Calculated surface energy and mean nearest-neighbour distance for films with (001) faces

Listed here are 7 films with (001) faces with their surface energy and mean nearest-neighbour distance, as calculated with PBE in Quantum ESPRESSO 7.5.

```
crystal      crystal structure    film  surface energy (J/m²)  mean nearest-neighbour distance (Å)
In(001)                 I4/mmm  13.9 Å                  0.357                                3.345
Cd(001)                    fcc   6.8 Å                  0.487                                3.191
MgPb(001)                 C2/m  10.7 Å                  0.374                                3.139
FeMo2(001)                Fmmm  12.9 Å                  2.938                                2.591
InN(001)             rock salt   4.7 Å                  0.730                                2.317
ReP3(001)                 Pnma  12.9 Å                  1.911                                2.271
HfNbO4(001)             P2_1/c  10.6 Å                  1.111                                1.969
```

Of the crystals listed, In(001) has the largest mean nearest-neighbour distance, 3.345 Å, and HfNbO4(001) the smallest, 1.969 Å. Where one crystal has a higher surface energy than another, its mean nearest-neighbour distance is usually smaller. FeMo2(001) has a higher surface energy than HfNbO4(001) (2.938 J/m² against 1.111 J/m²), yet its mean nearest-neighbour distance is larger: 2.591 Å against 1.969 Å.